Computed work function and maximum atomic spin moment for films with (110) faces that contain oxygen

The following table gives work function and maximum atomic spin moment for 7 films with (110) faces that contain oxygen. The values were obtained from PBE calculations performed with Quantum ESPRESSO 7.5.

```
crystal	crystal structure	film	work function (eV)	max. spin moment of an atom (μB)
MnNiO2(110)	P4/mmm	6.5 Å	3.7	3.83
Fe2NiNO(110)	I4mm	5.9 Å	4.2	3.04
Na6Cu2HgO6(110)	–	7 Å, Cu at the surface	4.3	0.38
MoSO(110)	half-Heusler	7.8 Å	5.0	0.50
Hf3V3Se4O8(110)	–	7 Å, Se at the surface	5.4	1.40
Ti3SeO5(110)	–	10 Å, Se at the surface	5.5	0.24
Ti3SO5(110)	–	10 Å, S at the surface	5.9	0.19
```

Of all entries, the work function is largest for Ti3SO5(110), at 5.9 eV, and smallest for MnNiO2(110), at 3.7 eV. Crystals with a larger maximum atomic spin moment tend to have a smaller work function. The tendency does not hold for Hf3V3Se4O8(110) compared with Na6Cu2HgO6(110). Although the maximum atomic spin moment of Hf3V3Se4O8(110) is larger, 1.40 μB as opposed to 0.38 μB, its work function of 5.4 eV is larger than the 4.3 eV of Na6Cu2HgO6(110).